**Table of surface energy and mean nearest-neighbour distance for films that contain oxygen**

The table lists the surface energy and mean nearest-neighbour distance of 13 films that contain oxygen, calculated with PET-OMat-S in UPET.

```
crystal        crystal structure    film  surface energy (J/m²)  mean nearest-neighbour distance (Å)
VWO4(100)                   Cmmm  13.3 Å                  1.684                                 1.94
CeZnSbO(100)              P4/nmm   4.1 Å                  0.436                                 2.45
IrO2(100)                 rutile  11.4 Å                  1.831                                 1.97
AlInO3(11-20)                R3c   5.2 Å                  1.089                                 1.93
BaWO4(110)              I4_1/amd  11.3 Å                  0.357                                 1.96
HfO2(100)               P4_2/nmc   5.4 Å                  1.756                                 2.06
TiRuO4(100)                 Cmmm   6.4 Å                  0.783                                 1.89
In2Si2O7(110)               C2/m  10.4 Å                  0.790                                 1.74
LaAsO3(001)               P2_1/m  12.1 Å                  0.423                                 1.94
MgZnO2(100)                 Cmmm   7.9 Å                  2.543                                 1.93
GdNbO4(101)               I4_1/a  14.2 Å                  0.928                                 1.96
Sr2CuO3(100)                Immm   5.3 Å                  1.421                                 2.08
TiNbO4(100)                 Cmmm   6.7 Å                  0.457                                 1.92
```

The surface energy and the mean nearest-neighbour distance show no clear relation in this table. The surface energy is highest for MgZnO2(100) (2.543 J/m²) and lowest for BaWO4(110) (0.357 J/m²).